Computed bulk modulus, Young's modulus, volume per atom and formation energy for crystals that contain silicon

The following table gives the bulk modulus, Young's modulus, volume per atom and formation energy of 10 crystals that contain silicon, as calculated with SevenNet-l3i5 in SevenNet.

```
crystal        structure  bulk modulus (GPa)  Young's modulus (GPa)  volume per atom (Å³)  formation energy (eV/atom)
ZrSiGe2O8           Pmmm              212.46                 276.61                10.369                      -2.116
HgSiSnO              R3m               51.45                  39.17                23.870                      -0.121
Mg4SiGe           P4/mmm               56.45                  64.16                21.671                      -0.189
HfNbCo4Mo2Si4         Pm              210.40                 203.90                13.239                      -0.696
PtSi           rock salt              178.84                  52.67                16.413                      -0.396
Si7Ge5              P3m1               82.03                 105.47                21.685                       0.013
SiGeO4              Cmmm              241.39                 382.23                 8.785                      -2.097
Si7Ge3                Cm               83.91                 110.31                21.335                       0.002
Si2SnC3             P3m1              148.88                 204.20                12.716                       0.368
ZrW2Si2           I4/mmm              168.53                 141.77                17.284                      -0.416
```

The bulk modulus and the formation energy tended to move in opposite directions: where the bulk modulus was higher, the formation energy was usually lower. An exception to this tendency was Si2SnC3: its bulk modulus was higher than that of HgSiSnO (148.88 GPa against 51.45 GPa), yet its formation energy was higher (0.368 eV/atom against -0.121 eV/atom). The formation energy was highest for Si2SnC3, at 0.368 eV/atom, and lowest for ZrSiGe2O8, at -2.116 eV/atom.